For 10 crystals of four elements, the volume per atom, bulk modulus and elastic constant C13 were calculated with PET-OMat-S in UPET. The results are given in the following table.

```
crystal              volume per atom (Å³)  bulk modulus (GPa)  C13 (GPa)
Na6InAuS4 (R-3)                     25.69                20.7         14
Ca2SnPI3 (P4/mmm)                   34.54                32.1         14
AlGa2InSb4 (P3m1)                   31.73                42.0         20
InTlCu2S4 (I-4)                     22.33                59.2         50
NbGaCu4O8 (I-4m2)                   12.13                70.1         48
In3Ni6Cu2Ag (P-6m2)                 16.00               111.6         63
Co2NiPtSi8 (R3m)                    13.77               145.5        113
TiFe2RuO6 (R3)                      10.72               187.9        152
TiWCS (P-6m2)                       12.67               192.9        133
AlWCN (P3m1)                        11.94               208.4        115
```

A tendency is apparent: where the bulk modulus is higher, the elastic constant C13 is usually higher as well. One exception is AlWCN, compared with TiFe2RuO6. Although the bulk modulus of AlWCN is higher (208.4 GPa against 187.9 GPa), its elastic constant C13 (115 GPa) is lower than that of TiFe2RuO6 (152 GPa). Of the crystals in the table, AlWCN has the highest bulk modulus, at 208.4 GPa, and Na6InAuS4 has the lowest, at 20.7 GPa. The 4 crystals that contain indium have a mean bulk modulus of 58.4 GPa, compared with 139.5 GPa for the remaining crystals.